Calculated maximum zone-centre phonon frequency without LO shift, minimum optical phonon frequency and lattice parameter a of crystals with the Heusler structure

We calculated the maximum zone-centre phonon frequency without LO shift, minimum optical phonon frequency and lattice parameter a of 10 crystals with the Heusler structure with PBEsol, using the unnamed code. The results are collected in the table.

```
crystal  max. phonon at Γ, no LO shift (cm⁻¹)  min. optical phonon at Γ (cm⁻¹)   a (Å)
AlCu2Au                                240.50                              154  6.0079
Al2PtIr                                321.81                              105  6.0573
Al2CoAg                                291.12                              130  6.0014
TiNi2Pt                                208.63                              147  5.8740
ScZn2Au                                249.91                              116  6.3159
ZnFeCo2                                274.69                              220  5.6086
Al2CuIr                                320.51                              120  5.9647
LiGa2Ge                                245.60                               98  6.5259
AlCu2Ru                                276.33                              184  5.8552
TiCo2Ge                                259.89                              215  5.7655
```

The lattice parameter a ranges from 5.6086 Å for ZnFeCo2 to 6.5259 Å for LiGa2Ge. Crystals with a higher minimum optical phonon frequency mostly have a smaller lattice parameter a. One exception is AlCu2Au. Its minimum optical phonon frequency is higher than that of Al2CuIr (154 cm⁻¹ against 120 cm⁻¹), and still its lattice parameter a, at 6.0079 Å, is larger than that of Al2CuIr, at 5.9647 Å.